We calculated the Poisson's ratio and elastic constant C44 of 15 crystals that contain zirconium. The method was PET-OMat-S, and the runs were done in UPET 0.3.1.

| crystal | structure | Poisson's ratio | C44 (GPa) |
|---|---|---|---|
| ZrHfCrN3 | I4mm | 0.2664 | 99 |
| ZrO2 | P4_2/mnm | 0.3083 | 91 |
| ZrNbCN | P3m1 | 0.2780 | 90 |
| Zr5Sn3 | P6_3/mcm | 0.2924 | 43 |
| Zr3N2 | R3m | 0.3426 | 33 |
| ZrTe | NiAs type | 0.2406 | 100 |
| BaZrPCl | R3m | 0.3018 | 20 |
| ZrZn | CsCl type | 0.3362 | 66 |
| Zr5AuSn3 | P6_3/mcm | 0.2708 | 51 |
| ZrMo2 | cubic Laves | 0.3623 | 59 |
| ZrVN2 | R-3m | 0.2670 | 160 |
| ZrSi5N8 | R-3m | 0.1926 | 179 |
| ZrSi2C3 | I-4m2 | 0.3463 | 31 |
| Zr4Ta2CN5 | P3m1 | 0.2953 | 91 |
| Zr4Co4Sb3P | P-43m | 0.2348 | 70 |

The Poisson's ratio and the elastic constant C44 tend to go opposite ways. A higher Poisson's ratio usually comes with a lower elastic constant C44. There can be exceptions. Compare ZrO2 with Zr5AuSn3. The Poisson's ratio is 0.3083 for ZrO2 and 0.2708 for Zr5AuSn3. The elastic constant C44 is 91 GPa for ZrO2 and 51 GPa for Zr5AuSn3. So here the trend breaks, since the elastic constant C44 of ZrO2 is higher. Group the crystals. The 6 that contain nitrogen have a mean elastic constant C44 of 109 GPa. The remaining ones have a mean of 59 GPa. ZrSi5N8 has the highest elastic constant C44 here, 179 GPa. BaZrPCl has the lowest, 20 GPa. Compare Zr5AuSn3 and ZrVN2. Their Poisson's ratio is nearly the same, 0.2708 and 0.2670. Their elastic constant C44 is clearly different, 51 GPa and 160 GPa.